Below are bulk modulus, band gap and effective electron mass of 6 crystals that contain zinc. None of the values is measured. They were computed in CP2K with PBE+D3.

\begin{tabular}{lrrrr}
\hline
crystal & structure & bulk modulus (GPa) & band gap (eV) & electron mass (mₑ) \\
\hline
Zn3Bi2S2Cl8 & C2/m & 32.70 & 2.54 & 0.74 \\
ZnSnBr6 & R3 & 18.32 & 1.61 & 0.55 \\
Li4ZnCdCl8 & F-43m & 34.00 & 3.96 & 0.41 \\
CsRbCaZnBr6 & F-43m & 28.73 & 2.49 & 0.31 \\
ZnSiN2 & R3m & 168.62 & 0.79 & 0.24 \\
ZnIn2S4 & I-4 & 40.76 & 1.52 & 0.18 \\
\hline
\end{tabular}

The highest bulk modulus belongs to ZnSiN2, at 168.62 GPa. The lowest belongs to ZnSnBr6, at 18.32 GPa. The bulk modulus and the effective electron mass tend to move in opposite directions. Crystals with a higher bulk modulus mostly have a smaller effective electron mass. The trend fails for Zn3Bi2S2Cl8 and ZnSnBr6. By bulk modulus, Zn3Bi2S2Cl8 is ahead: 32.70 GPa against 18.32 GPa. By effective electron mass, the result is larger for Zn3Bi2S2Cl8: 0.74 mₑ against 0.55 mₑ.